This table gives calculated values of the volume per atom, density of states near the Fermi level and density for 6 crystals of space group R-3m, obtained with vdW-DF2 in SIESTA. Unlike the calculated properties, the mean atomic mass requires nothing beyond the formula.

```
crystal  mean atomic mass (u)  volume per atom (Å³)  DOS within 0.2 eV of the Fermi level (states/eV per atom)  density (g/cm³)
Ti2CN                    30.4                  10.5                                                       0.39              4.8
TiTaC2                   63.2                  11.4                                                       0.33              9.2
ZrTaC2                   74.0                  12.7                                                       0.27              9.7
Hf2CN                    95.7                  12.8                                                       0.25             12.4
HfTaC2                   95.9                  12.5                                                       0.25             12.8
TaCu                    122.2                  16.5                                                       0.81             12.3
```

In most of the table, where the volume per atom is larger, the mean atomic mass is higher as well. Compare ZrTaC2 (volume per atom 12.7 Å³, mean atomic mass 74.0 u) with HfTaC2 (volume per atom 12.5 Å³, mean atomic mass 95.9 u). The volume per atom is larger for ZrTaC2, but the mean atomic mass is lower, contrary to the tendency. In the series TiTaC2 11.4 Å³, ZrTaC2 12.7 Å³, HfTaC2 12.5 Å³, one element moves down its group at each step, but the volume per atom does not change in one direction throughout. TaCu has the largest volume per atom in the table (16.5 Å³). The smallest volume per atom is found for Ti2CN (10.5 Å³).